Calculated values of surface energy, mean nearest-neighbour distance, minimum direct gap and ionisation energy are given for 20 films that contain tin. The calculations used PBE in VASP.

```json
[
  {"crystal": "SnSiO4(100)", "crystal structure": "P2_1", "film": "9.3 Å", "surface energy (J/m²)": 0.35, "mean nearest-neighbour distance (Å)": 1.7014, "minimum direct gap (eV)": 2.502, "ionisation energy (eV)": 8.118},
  {"crystal": "Si3GeSnC3(11-20)", "crystal structure": "P3m1", "film": "3.4 Å", "surface energy (J/m²)": 0.57, "mean nearest-neighbour distance (Å)": 1.8850, "minimum direct gap (eV)": 0.742, "ionisation energy (eV)": 4.812},
  {"crystal": "GeSnO4(010)", "crystal structure": "P2_1/c", "film": "9.4 Å", "surface energy (J/m²)": 0.88, "mean nearest-neighbour distance (Å)": 1.9105, "minimum direct gap (eV)": 1.486, "ionisation energy (eV)": 7.965},
  {"crystal": "TiSnO4(010)", "crystal structure": "Cmmm", "film": "10.1 Å", "surface energy (J/m²)": 0.73, "mean nearest-neighbour distance (Å)": 1.9843, "minimum direct gap (eV)": 1.492, "ionisation energy (eV)": 7.105},
  {"crystal": "MgSnN2(11-20)", "crystal structure": "P3m1", "film": "5.2 Å", "surface energy (J/m²)": 1.33, "mean nearest-neighbour distance (Å)": 2.0205, "minimum direct gap (eV)": 0.280, "ionisation energy (eV)": 5.103},
  {"crystal": "TiSnPb2O6(100)", "crystal structure": "I4/m", "film": "11.4 Å", "surface energy (J/m²)": 0.78, "mean nearest-neighbour distance (Å)": 2.0563, "minimum direct gap (eV)": 2.117, "ionisation energy (eV)": 5.889},
  {"crystal": "HfSnO4(100)", "crystal structure": "C2/m", "film": "10.5 Å", "surface energy (J/m²)": 1.15, "mean nearest-neighbour distance (Å)": 2.0622, "minimum direct gap (eV)": 1.849, "ionisation energy (eV)": 5.965},
  {"crystal": "Sr2ZrSnO6(100)", "crystal structure": "I4/m", "film": "11.6 Å", "surface energy (J/m²)": 1.05, "mean nearest-neighbour distance (Å)": 2.1446, "minimum direct gap (eV)": 2.749, "ionisation energy (eV)": 5.951},
  {"crystal": "MgSnTeC(11-20)", "crystal structure": "R3m", "film": "7.8 Å", "surface energy (J/m²)": 0.37, "mean nearest-neighbour distance (Å)": 2.2942, "minimum direct gap (eV)": 0.368, "ionisation energy (eV)": 4.542},
  {"crystal": "HfNiSn(110)", "crystal structure": "half-Heusler", "film": "4.3 Å", "surface energy (J/m²)": 1.67, "mean nearest-neighbour distance (Å)": 2.4949, "minimum direct gap (eV)": 0.510, "ionisation energy (eV)": 4.090},
  {"crystal": "AgSnSe2(11-20)", "crystal structure": "R-3m", "film": "8.1 Å", "surface energy (J/m²)": 0.27, "mean nearest-neighbour distance (Å)": 2.6330, "minimum direct gap (eV)": 0.642, "ionisation energy (eV)": 5.045},
  {"crystal": "SnPb4S5(11-20)", "crystal structure": "R-3m", "film": "4.2 Å", "surface energy (J/m²)": 0.15, "mean nearest-neighbour distance (Å)": 2.7023, "minimum direct gap (eV)": 1.581, "ionisation energy (eV)": 4.671},
  {"crystal": "Sn2Pb3Se3S2(11-20)", "crystal structure": "R-3m", "film": "4.3 Å", "surface energy (J/m²)": 0.14, "mean nearest-neighbour distance (Å)": 2.7397, "minimum direct gap (eV)": 1.439, "ionisation energy (eV)": 4.744},
  {"crystal": "SnSe(001)", "crystal structure": "rock salt", "film": "12.1 Å", "surface energy (J/m²)": 0.10, "mean nearest-neighbour distance (Å)": 2.7674, "minimum direct gap (eV)": 0.507, "ionisation energy (eV)": 4.150},
  {"crystal": "Sn4PbSe5(100)", "crystal structure": "I4/mmm", "film": "8.6 Å", "surface energy (J/m²)": 0.19, "mean nearest-neighbour distance (Å)": 2.8185, "minimum direct gap (eV)": 0.880, "ionisation energy (eV)": 4.577},
  {"crystal": "Sn3TeSe2(11-20)", "crystal structure": "P-3m1", "film": "8.7 Å", "surface energy (J/m²)": 0.19, "mean nearest-neighbour distance (Å)": 2.8323, "minimum direct gap (eV)": 0.820, "ionisation energy (eV)": 4.630},
  {"crystal": "SnPbTeSe(11-20)", "crystal structure": "R3m", "film": "4.5 Å", "surface energy (J/m²)": 0.15, "mean nearest-neighbour distance (Å)": 2.8499, "minimum direct gap (eV)": 1.259, "ionisation energy (eV)": 4.670},
  {"crystal": "Cs2SnI4Br2(101)", "crystal structure": "I4/mmm", "film": "6.8 Å", "surface energy (J/m²)": 0.04, "mean nearest-neighbour distance (Å)": 3.0144, "minimum direct gap (eV)": 0.843, "ionisation energy (eV)": 5.721},
  {"crystal": "SnTe(110)", "crystal structure": "rock salt", "film": "13.6 Å", "surface energy (J/m²)": 0.21, "mean nearest-neighbour distance (Å)": 3.0161, "minimum direct gap (eV)": 0.443, "ionisation energy (eV)": 4.484},
  {"crystal": "Tl2CdSnTe4(100)", "crystal structure": "I-42m", "film": "4.3 Å", "surface energy (J/m²)": 0.14, "mean nearest-neighbour distance (Å)": 3.0211, "minimum direct gap (eV)": 0.890, "ionisation energy (eV)": 5.159}
]
```

The minimum direct gap of Sr2ZrSnO6(100) is the largest in the table, at 2.749 eV, and that of MgSnN2(11-20) the smallest, at 0.280 eV. Where the minimum direct gap is larger, the ionisation energy is mostly higher too.

Compare Sn4PbSe5(100) with MgSnN2(11-20): the minimum direct gap is 0.880 eV against 0.280 eV, so larger for Sn4PbSe5(100), while the ionisation energy of Sn4PbSe5(100) is lower, 4.577 eV against 5.103 eV. Averaged over the 6 crystals that contain oxygen, the minimum direct gap is 2.032 eV. The remaining crystals average 0.800 eV.